Computed density and lattice parameter a for a set of crystals with the rock-salt structure

Table 1 gives calculated values of density and lattice parameter a for 14 crystals with the rock-salt structure. The calculations used LDA and were run in ABINIT 10.8.3. Unlike the other columns, the mean atomic mass comes from the formula alone.

| crystal | density (g/cm³) | a (Å) | mean atomic mass (u) |
|---|---|---|---|
| LaSb | 6.6 | 6.40 | 130.3 |
| PbTe | 8.6 | 6.38 | 167.4 |
| SnTe | 6.8 | 6.23 | 123.2 |
| YSb | 6.3 | 6.06 | 105.3 |
| PbSe | 8.6 | 6.03 | 143.1 |
| PbS | 8.0 | 5.84 | 119.6 |
| GdP | 7.3 | 5.55 | 94.1 |
| YbP | 8.2 | 5.49 | 102.0 |
| YS | 5.1 | 5.42 | 60.5 |
| LiBr | 3.9 | 5.31 | 43.4 |
| NdN | 8.7 | 4.94 | 79.1 |
| HfC | 13.3 | 4.56 | 95.3 |
| CrB | 5.0 | 4.36 | 31.4 |
| NiO | 7.5 | 4.04 | 37.3 |

Across the table, the lattice parameter a is largest for LaSb and smallest for NiO. The two values are 6.40 Å and 4.04 Å. The data show a tendency for the mean atomic mass and the lattice parameter a to move together. A crystal with a higher mean atomic mass mostly has a larger lattice parameter a. One exception concerns HfC and YS. Of the two, HfC has the higher mean atomic mass, at 95.3 u compared with 60.5 u. Its lattice parameter a of 4.56 Å is nevertheless smaller than the 5.42 Å found for YS. Another exception involves PbSe and SnTe. Here PbSe has a higher mean atomic mass, 143.1 u versus 123.2 u. Its lattice parameter a of 6.03 Å is still smaller than the 6.23 Å of SnTe. Moving one element down its group gives the series PbS 5.84 Å, PbSe 6.03 Å, PbTe 6.38 Å. The lattice parameter a goes up with each step. The mean lattice parameter a is 6.08 Å over the 3 crystals that contain lead. Over all other crystals it is 5.31 Å.